In what follows, 10 tantalum-doped crystals are compared by their distance to the site's neighbours and density of states near the Fermi level, all calculated with PBE in VASP 6.6.1.

| crystal | crystal structure | defect | mean distance to neighbours (Å) | DOS within 0.4 eV of the Fermi level (states/eV per atom) |
|---|---|---|---|---|
| WSi2 | I4/mmm | Ta-doped, cell of 27 atoms | 2.6475 | 0.2 |
| Zr2Rh3Mo | R-3m | Ta-doped, −1.5% biaxial strain in the (0001) plane, cell of 24 atoms | 3.0712 | 0.9 |
| TiAl2 | Cmmm | Ta-doped, cell of 36 atoms | 2.8462 | 0.5 |
| Ti | fcc | Ta-doped, cell of 27 atoms | 2.9119 | 1.7 |
| ScNi2 | cubic Laves | Ta-doped, cell of 24 atoms | 2.8608 | 0.9 |
| Mo | bcc | Ta-doped, cell of 32 atoms | 2.7645 | 0.6 |
| IrWO4 | Cmmm | Ta-doped, cell of 24 atoms | 2.0173 | 0.3 |
| ZrHfNbN3 | Imm2 | Ta-doped, cell of 30 atoms | 2.2355 | 0.3 |
| HfOs2 | P6_3/mmc | Ta-doped, cell of 36 atoms | 3.0679 | 0.9 |
| Zr2Hf3N5 | R-3m | Ta-doped, cell of 30 atoms | 2.2539 | 0.3 |

Crystals with a larger distance to the site's neighbours mostly have a higher density of states near the Fermi level as well. Against this tendency, Ta-doped WSi2 has a larger distance to the site's neighbours than Ta-doped IrWO4 (2.6475 Å against 2.0173 Å) but a lower density of states near the Fermi level (0.2 states/eV per atom against 0.3 states/eV per atom). Between Ta-doped IrWO4 and Ta-doped Zr2Rh3Mo lies the full spread in distance to the site's neighbours, from 2.0173 Å to 3.0712 Å.